### Summary of maximum shift of a host atom and defect formation energy for silicon vacancies

For 16 silicon vacancies we calculated the maximum shift of a host atom and defect formation energy with PET-OMat-S+D3(BJ), running UPET 0.3.1, and the results are summarised below.

```
crystal,crystal structure,defect,max. shift of a host atom (Å),defect formation energy (eV)
BaSi2,P4_332,"Si vacancy, cell of 47 atoms",0.6,0.1
CoSi,P2_13,"Si vacancy, cell of 31 atoms",0.1,1.2
SiSe2,P2_1/c,"Si vacancy (site 1 of 2), cell of 23 atoms",1.2,2.2
ZnSiAs2,I-42d,"Si vacancy, −1% biaxial strain in the (001) plane, cell of 31 atoms",0.4,2.9
ZrBeSi,Cmcm,"Si vacancy, +0.75% biaxial strain in the (10-10) plane, cell of 23 atoms",0.1,3.7
TiSiC2,P3m1,"Si vacancy, cell of 35 atoms",2.1,4.4
Si7SnC8,Pm,"Si vacancy (site 5 of 7), cell of 31 atoms",0.8,6.5
Si2SnC3,Cm,"Si vacancy (site 1 of 4), cell of 23 atoms",0.9,6.5
SiSnC2,P3m1,"Si vacancy (site 1 of 3), cell of 35 atoms",0.5,6.9
Si4PbC5,I-4,"Si vacancy, cell of 29 atoms",0.3,7.8
Si3N4,P31c,"Si vacancy (site 1 of 2), cell of 27 atoms",1.1,10.2
Ge2SiN4,I-42d,"Si vacancy, cell of 27 atoms",0.2,10.5
Si2GeN4,Pm,"Si vacancy (site 4 of 4), cell of 27 atoms",0.2,11.4
Mg2SiSnN4,I-4,"Si vacancy, cell of 31 atoms",0.3,12.0
SnSiO4,Cmmm,"Si vacancy, cell of 23 atoms",0.3,13.3
NaAlSi2O6,C2/c,"Si vacancy, cell of 39 atoms",0.3,15.0
```

We see no obvious link between maximum shift of a host atom and defect formation energy in this set.

All defects are neutral, with energies given for atoms exchanged with the pure elements.